Density and volume per atom of crystals of two elements

The table lists the density and volume per atom of 13 crystals of two elements, calculated with PBE in the unnamed plane-wave code. Mean atomic mass is fixed by the formula and is not a result of the calculations.

```json
[
  {"crystal": "Rb4Sn (P6/mmm)", "mean atomic mass (u)": 92, "density (g/cm³)": 1.8, "volume per atom (Å³)": 83.1},
  {"crystal": "NaSr (Fd-3m)", "mean atomic mass (u)": 55, "density (g/cm³)": 1.9, "volume per atom (Å³)": 48.0},
  {"crystal": "Ca2Se (P-4m2)", "mean atomic mass (u)": 53, "density (g/cm³)": 2.2, "volume per atom (Å³)": 39.8},
  {"crystal": "Yb2Ti (I4/mmm)", "mean atomic mass (u)": 131, "density (g/cm³)": 7.1, "volume per atom (Å³)": 30.8},
  {"crystal": "HgS3 (I4/mmm)", "mean atomic mass (u)": 74, "density (g/cm³)": 4.7, "volume per atom (Å³)": 26.3},
  {"crystal": "CdS (P3m1)", "mean atomic mass (u)": 72, "density (g/cm³)": 4.6, "volume per atom (Å³)": 26.0},
  {"crystal": "PtSb3 (Cu3Au type)", "mean atomic mass (u)": 140, "density (g/cm³)": 9.8, "volume per atom (Å³)": 23.6},
  {"crystal": "W4Sn (F-43m)", "mean atomic mass (u)": 171, "density (g/cm³)": 13.2, "volume per atom (Å³)": 21.5},
  {"crystal": "WBi (P2_13)", "mean atomic mass (u)": 196, "density (g/cm³)": 15.5, "volume per atom (Å³)": 21.0},
  {"crystal": "GaP (P4_32_12)", "mean atomic mass (u)": 50, "density (g/cm³)": 4.1, "volume per atom (Å³)": 20.5},
  {"crystal": "In3C2 (P-3m1)", "mean atomic mass (u)": 74, "density (g/cm³)": 6.5, "volume per atom (Å³)": 18.9},
  {"crystal": "Mg3O (P4/mmm)", "mean atomic mass (u)": 22, "density (g/cm³)": 2.1, "volume per atom (Å³)": 17.5},
  {"crystal": "TaN2 (P6/mmm)", "mean atomic mass (u)": 70, "density (g/cm³)": 12.3, "volume per atom (Å³)": 9.4}
]
```

On the whole, the density is higher where the mean atomic mass is higher. Not all crystals follow this. Rb4Sn has a higher mean atomic mass than GaP (92 u against 50 u) but a lower density (1.8 g/cm³ against 4.1 g/cm³). Although the atoms of Rb4Sn are heavier, its volume per atom of 83.1 Å³ against 20.5 Å³ for GaP more than makes up for it, so Rb4Sn is the less dense of the two. At 15.5 g/cm³, the density of WBi is the highest in the table. At 1.8 g/cm³, that of Rb4Sn is the lowest.